**Calculated values of distance to the site's neighbours and substitution energy across platinum-doped crystals**

We report the distance to the site's neighbours and substitution energy of 13 platinum-doped crystals. Every value results from a calculation with r2SCAN in the unnamed code.

| crystal | crystal structure | defect | mean distance to neighbours (Å) | substitution energy (eV) |
|---|---|---|---|---|
| TiCo2 | cubic Laves | Pt-doped, cell of 24 atoms | 2.4370 | −0.7 |
| CuSbS2 | Pnma | Pt-doped, cell of 32 atoms | 2.4833 | 1.1 |
| NbN | WC type | Pt-doped, cell of 36 atoms | 2.4111 | 4.9 |
| Ta3Au | Pm-3n | Pt-doped, cell of 32 atoms | 2.8901 | −1.6 |
| TiN | rock salt | Pt-doped, cell of 54 atoms | 2.2219 | 8.1 |
| LaInCu2 | Heusler | Pt-doped, cell of 32 atoms | 2.9855 | −1.0 |
| Ru | fcc | Pt-doped, cell of 27 atoms | 2.7098 | −0.4 |
| Ti | hcp | Pt-doped, cell of 36 atoms | 2.8788 | −1.7 |
| Ni9Sn2Sb | P4/mmm | Pt-doped, cell of 48 atoms | 2.6682 | −0.2 |
| Cu2ZnSnS4 | I-4 | Pt-doped, cell of 32 atoms | 2.3641 | 2.4 |
| CuSn | NiAs type | Pt-doped, cell of 32 atoms | 2.6919 | −1.3 |
| In2Ni3Se2 | R-3m | Pt-doped, cell of 28 atoms | 2.4264 | −0.3 |
| TiAu | P4/nmm | Pt-doped, cell of 32 atoms | 2.9743 | −0.8 |

Pt-doped TiN has the highest substitution energy in the table (8.1 eV), and Pt-doped Ti has the lowest substitution energy (−1.7 eV). The substitution energy and the distance to the site's neighbours run in opposite directions: where the substitution energy is higher, the distance to the site's neighbours is usually smaller. Compared with Pt-doped Ti, Pt-doped LaInCu2 has a higher substitution energy (−1.0 eV against −1.7 eV), yet a larger distance to the site's neighbours (2.9855 Å against 2.8788 Å), contrary to the trend. We treat the defects as neutral and take the pure elements as the source and sink of the exchanged atoms.